**Computed band gap and volume per atom of crystals of space group Fm-3m**

Calculations with PBE in VASP 6.6.1 yield the band gap and volume per atom for 7 crystals of space group Fm-3m. These values make up the table. The mean atomic mass is not a result of the calculations. It follows directly from the formula.

| crystal | mean atomic mass (u) | band gap (eV) | volume per atom (Å³) |
|---|---|---|---|
| Ta3In | 164 | 0.00 | 18.9 |
| TiMo3 | 84 | 0.00 | 15.7 |
| Ba2ZnOsO6 | 63 | 0.00 | 13.7 |
| ScTaGe2O6 | 47 | 1.60 | 13.1 |
| Ag2SiF6 | 40 | 2.37 | 13.5 |
| ScMn2SbO6 | 37 | 0.69 | 12.7 |
| KLaTi2O6 | 37 | 1.71 | 12.2 |

The mean atomic mass mostly falls as the band gap rises. Ag2SiF6 and ScMn2SbO6 form an exception. The band gap of Ag2SiF6 (2.37 eV) is larger than that of ScMn2SbO6 (0.69 eV). Even so, the mean atomic mass of Ag2SiF6 (40 u) is higher than that of ScMn2SbO6 (37 u).